### Results for platinum-doped crystals: substitution energy, change in volume per atom and distance to the site's neighbours

Here you find 14 platinum-doped crystals. For each of them, the substitution energy, change in volume per atom and distance to the site's neighbours were calculated with SevenNet-l3i5 in SevenNet 0.13.0, and the table shows the results.

| crystal | crystal structure | defect | substitution energy (eV) | change in volume (%) | mean distance to neighbours (Å) |
|---|---|---|---|---|---|
| Ti | hcp | Pt-doped, cell of 36 atoms | -2.09 | -0.6 | 2.830 |
| LaRu2 | cubic Laves | Pt-doped, cell of 24 atoms | -1.57 | 0.8 | 2.859 |
| Nb | bcc | Pt-doped, cell of 32 atoms | -1.35 | -0.3 | 2.833 |
| AuSb2 | Pa-3 | Pt-doped, cell of 24 atoms | -1.26 | -1.5 | 2.731 |
| AuIrMo6 | Pm-3 | Pt-doped, cell of 32 atoms | -1.06 | -0.2 | 2.797 |
| HfNi2 | cubic Laves | Pt-doped, cell of 24 atoms | -0.69 | 1.9 | 2.547 |
| Zr2Au | I4/mmm | Pt-doped, cell of 27 atoms | -0.68 | -0.4 | 3.098 |
| AlNi | CsCl type | Pt-doped, cell of 32 atoms | -0.40 | 1.7 | 2.592 |
| Ba2Hg3Pd7O14 | C2/m | Pt-doped, cell of 26 atoms | -0.30 | 0.4 | 2.004 |
| IrRu | R-3m | Pt-doped, cell of 32 atoms | -0.16 | 0.2 | 2.732 |
| Li3Au | Fm-3m | Pt-doped, cell of 32 atoms | -0.07 | -2.1 | 2.689 |
| PdSe2 | Pa-3 | Pt-doped, cell of 24 atoms | 0.09 | 0.1 | 2.600 |
| InAs | zinc blende | Pt-doped, cell of 32 atoms | 0.68 | -2.1 | 2.434 |
| CoSi | CsCl type | Pt-doped, cell of 32 atoms | 1.38 | 2.7 | 2.525 |

With 1.38 eV, the substitution energy of Pt-doped CoSi is the highest in this table. The substitution energy of Pt-doped Ti, -2.09 eV, is the lowest. As a tendency, a crystal with a larger distance to the site's neighbours has a lower substitution energy.

Not every pair fits. Take Pt-doped IrRu (distance to the site's neighbours 2.732 Å, substitution energy -0.16 eV) and Pt-doped HfNi2 (distance to the site's neighbours 2.547 Å, substitution energy -0.69 eV): Pt-doped IrRu has the larger distance to the site's neighbours, yet its substitution energy is higher. Pt-doped HfNi2 and Pt-doped CoSi have nearly the same distance to the site's neighbours (2.547 Å and 2.525 Å), but their substitution energy differs clearly: -0.69 eV against 1.38 eV.

The defect energies are for neutral defects, with atoms exchanged with the pure elements.